# Computed effective electron mass and mean nearest-neighbour distance for a set of crystals that contain zinc

We begin with a table of 9 crystals that contain zinc. It shows the effective electron mass and mean nearest-neighbour distance of each crystal, calculated in SIESTA with optB88-vdW.

| crystal | structure | electron mass (mₑ) | mean nearest-neighbour distance (Å) |
|---|---|---|---|
| ZnCdSe2 | P-3m1 | 0.097 | 2.571 |
| ZnSe | R3m | 0.097 | 2.472 |
| ZnHgS2 | P3m1 | 0.073 | 2.406 |
| Zn4CdSe2S3 | R3m | 0.125 | 2.388 |
| Mg2ZnO3 | I4/mmm | 0.288 | 2.127 |
| Sc4ZnCdO8 | F-43m | 0.386 | 2.097 |
| MgZnO2 | P-6m2 | 0.242 | 2.026 |
| ScZn2PN4 | I-4 | 0.514 | 1.832 |
| Zn2GaPN4 | I-4 | 0.281 | 1.812 |

There is a general tendency for the mean nearest-neighbour distance to be smaller where the effective electron mass is larger. Not every crystal fits this picture. For Mg2ZnO3 the effective electron mass is 0.288 mₑ, which is larger than the 0.242 mₑ of MgZnO2, but for MgZnO2 the mean nearest-neighbour distance is 2.026 Å, and that of Mg2ZnO3, 2.127 Å, is larger. The mean nearest-neighbour distance ranges from 1.812 Å for Zn2GaPN4 to 2.571 Å for ZnCdSe2.